### Exercise: electron–phonon coupling constant, phonon-limited resistivity at 300 K and lattice parameter a across crystals with the antifluorite structure

The table below lists the calculated electron–phonon coupling constant, phonon-limited resistivity at 300 K and lattice parameter a of 6 crystals with the antifluorite structure, obtained with PBEsol in ABINIT 10.8.3. Mean atomic masses need no calculation of this kind, since they follow from the formula.

```
crystal  electron–phonon coupling λ  resistivity from phonons at 300 K (μΩ cm)  mean atomic mass (u)  a (Å)
In2Au                         0.399                                        7.9                142.20   6.54
Mg2Cd                         0.332                                        6.5                 53.67   6.67
In2Pd                         0.336                                        5.9                112.02   6.36
Al2Au                         0.323                                        5.7                 83.64   6.00
In2Pt                         0.309                                        5.5                141.57   6.38
Mg2Zn                         0.301                                        5.5                 38.00   6.39
```

- Reading down the column, In2Au has the largest electron–phonon coupling constant, 0.399, and Mg2Zn the smallest, 0.301.
- If the rows are compared pairwise, the one with the higher phonon-limited resistivity at 300 K usually also has the larger electron–phonon coupling constant.
- Against the tendency, Mg2Cd combines a higher phonon-limited resistivity at 300 K than In2Pd (6.5 μΩ cm against 5.9 μΩ cm) with an electron–phonon coupling constant that is smaller (0.332 against 0.336).